Ionisation energy and minimum direct gap for a set of films with (100) faces

Listed are 12 films with (100) faces and their ionisation energy and minimum direct gap. The calculations used PBE and were carried out in CP2K 2026.2. The crystal structures were relaxed beforehand with PBEsol.

\begin{tabular}{lrrrr}
\hline
crystal & crystal structure & film & ionisation energy (eV) & minimum direct gap (eV) \\
\hline
RbTlO(100) & P4/nmm & 10.2 Å & 3.35 & 1.238 \\
YSc2InN4(100) & I-4m2 & 4.6 Å & 3.56 & 0.996 \\
SiGe3Sn2(100) & Imm2 & 4.2 Å, H-capped & 4.80 & 1.147 \\
Si3Ge(100) & C2/m & 6.3 Å, H-capped & 4.87 & 1.552 \\
Si2GeC(100) & Pmn2\_1 & 6.8 Å & 4.97 & 0.802 \\
In5P3N2(100) & Imm2 & 5.8 Å & 5.01 & 0.877 \\
AlGa4As5(100) & Imm2 & 6.0 Å & 5.01 & 0.500 \\
AlBN2(100) & Pmn2\_1 & 9.9 Å & 5.21 & 2.983 \\
Ag2S(100) & Cmcm & 9.3 Å & 5.65 & 1.622 \\
SnSiO4(100) & Pmn2\_1 & 7.4 Å & 6.46 & 0.418 \\
AlInO3(100) & C2/m & 18.9 Å & 6.68 & 2.627 \\
PbO2(100) & Pbcn & 10.1 Å & 7.78 & 0.243 \\
\hline
\end{tabular}

No clear trend links the minimum direct gaps to the ionisation energies in these data. Of the crystals listed, 4 contain oxygen. Their mean ionisation energy is 6.07 eV, while the remaining crystals average 4.88 eV.